## A worked example: substitution energy, change in volume per atom and distance to the site's neighbours in point defects in crystals that contain germanium

We calculated the substitution energy, change in volume per atom and distance to the site's neighbours of 8 point defects in crystals that contain germanium with LDA, running the calculations in the unnamed code. The table gathers the results.

| crystal | crystal structure | defect | substitution energy (eV) | change in volume (%) | mean distance to neighbours (Å) |
|---|---|---|---|---|---|
| ZrGeO4 | F222 | As-doped, +1.5% biaxial strain in the (110) plane, cell of 30 atoms | 7.375 | 5.252 | 2.5602 |
| WSiGe | Cmmm | Sb-doped, cell of 36 atoms | 2.042 | 1.929 | 2.7415 |
| BaGe | Cmcm | Cs-doped, cell of 32 atoms | 1.256 | 0.780 | 3.8091 |
| Si4GeSn3 | P-43m | As-doped, cell of 32 atoms | 0.683 | 0.476 | 2.4721 |
| GeSnSeS3 | C2/m | As-doped, cell of 24 atoms | 1.581 | 0.364 | 2.6339 |
| Si3Ge4Sn | P3m1 | P-doped, cell of 32 atoms | -0.081 | -0.532 | 2.4927 |
| Si7Ge3 | Cm | P-doped, cell of 30 atoms | 0.200 | -0.828 | 2.3261 |
| Si3Ge3Sn2C2 | R3m | Ga-doped, cell of 30 atoms | -0.515 | -2.020 | 2.1049 |

A crystal with a higher substitution energy will, more often than not, also have a larger change in volume per atom. As-doped GeSnSeS3 and Cs-doped BaGe run against this tendency. As-doped GeSnSeS3 has the higher substitution energy of the two (1.581 eV and 1.256 eV), while its change in volume per atom is smaller (0.364 % and 0.780 %).

These are neutral defects. Their energies are for exchanging atoms with the pure elements.